Mean nearest-neighbour distance and density of crystals that contain selenium

The table lists the mean nearest-neighbour distance and density of 9 crystals that contain selenium, as calculated with PBE in VASP. Unlike the other columns, the mean atomic mass is derived directly from the formula rather than calculated.

```
crystal     structure  mean nearest-neighbour distance (Å)  density (g/cm³)  mean atomic mass (u)
SnPb6Te6Se        R3m                                 3.22             7.65                 157.6
Pb5SeS4           P-1                                 3.00             7.45                 124.3
Ge4TeSe3          R3m                                 2.69             5.43                  81.9
HfSe2        P4_2/nmc                                 2.67             7.79                 112.1
BaLi2SnSe4        I-4                                 2.64             4.08                  73.2
In4SeS5            C2                                 2.60             4.93                  69.9
MgHg3SeS3          Pm                                 2.56             6.19                 100.2
Cu6Te2SeS3       P3m1                                 2.34             5.47                  67.6
CrSeO6           Pmma                                 1.70             2.97                  28.4
```

Crystals with a larger mean nearest-neighbour distance tend to have a higher mean atomic mass as well. The tendency is not followed by BaLi2SnSe4 and MgHg3SeS3. Although the mean nearest-neighbour distance of BaLi2SnSe4 is larger (2.64 Å against 2.56 Å), its mean atomic mass is lower than that of MgHg3SeS3 (73.2 u against 100.2 u). Values of mean nearest-neighbour distance extend from 1.70 Å, calculated for CrSeO6, up to 3.22 Å, calculated for SnPb6Te6Se.